## Calculated lattice parameter a and density for crystals of the Cu3Au type

The values in the following table are the lattice parameter a and density of 12 crystals of the Cu3Au type. I obtained them from rSCAN calculations carried out in GPAW.

```
crystal,a (Å),density (g/cm³)
NaGe3,4.2496,5.21
LuAl3,4.1653,5.88
NaIn3,4.6466,6.08
ScIn3,4.4840,7.17
YIn3,4.6060,7.36
LaIn3,4.7593,7.45
VZn3,3.7761,7.62
LuGa3,4.1604,8.86
NaPb3,4.8994,9.10
LuIn3,4.5550,9.13
VPd3,3.8812,10.51
LuTl3,4.6870,12.71
```

The highest density in the table belongs to LuTl3 (12.71 g/cm³), the lowest to NaGe3 (5.21 g/cm³). The lattice parameter a does not follow the density in any clear way here. In the series LuAl3 5.88 g/cm³, LuGa3 8.86 g/cm³, LuIn3 9.13 g/cm³, LuTl3 12.71 g/cm³ a single element is replaced by the next one down its group each time, and each replacement raises the density.